This table covers 6 crystals of space group I4mm that contain tungsten and gives density of states near the Fermi level and lattice parameter a for each. The values come from vdW-DF calculations run in SIESTA.

| crystal | DOS within 0.2 eV of the Fermi level (states/eV per atom) | a (Å) |
|---|---|---|
| NbWO5 | 0.3 | 5.340 |
| VWO5 | 0.3 | 5.180 |
| Ti2Cu3IrW2 | 0.8 | 4.547 |
| Ti2NiCu3W2 | 1.1 | 4.501 |
| Ti2Cu3RuW2 | 0.9 | 4.492 |
| Ti2CoCu3W2 | 0.9 | 4.459 |

At the top for lattice parameter a stands NbWO5, with 5.340 Å. At the bottom stands Ti2CoCu3W2, with 4.459 Å. Crystals with a higher density of states near the Fermi level tend to have a smaller lattice parameter a. Ti2NiCu3W2 and Ti2CoCu3W2 go against this. Ti2NiCu3W2 has the higher density of states near the Fermi level (1.1 states/eV per atom against 0.9 states/eV per atom) but the larger lattice parameter a (4.501 Å against 4.459 Å).